# Crystals of space group I4_1/amd and their band gaps

Here we collect the band gaps of 16 crystals of space group I4_1/amd. The values come from calculations with GLLB-SC, run in GPAW 26.7.0. Before these calculations, the structures were relaxed with a different method, PBEsol. Unlike the other columns, the mean atomic mass is not computed. It is fixed by the formula.

```
crystal	mean atomic mass (u)	band gap (eV)
HfTiSe4	90	1.6
NaBiS2	74	1.6
CsReO4	64	6.7
TaInO4	60	5.0
HfTiO4	48	6.2
ScInN2	47	2.6
HfSiO4	45	8.9
ZrO2	41	7.1
LiInO2	38	3.8
SnSiO4	35	4.8
GeO2	35	4.5
YVO4	34	4.9
ZrSiO4	31	8.2
TiO2	27	4.3
ScAlN2	25	2.6
Mg2NF	20	4.8
```

We can split the table in two. The 11 crystals that contain oxygen average 5.9 eV in band gap. The others average 2.6 eV. We find no clear link between the band gap and the mean atomic mass here.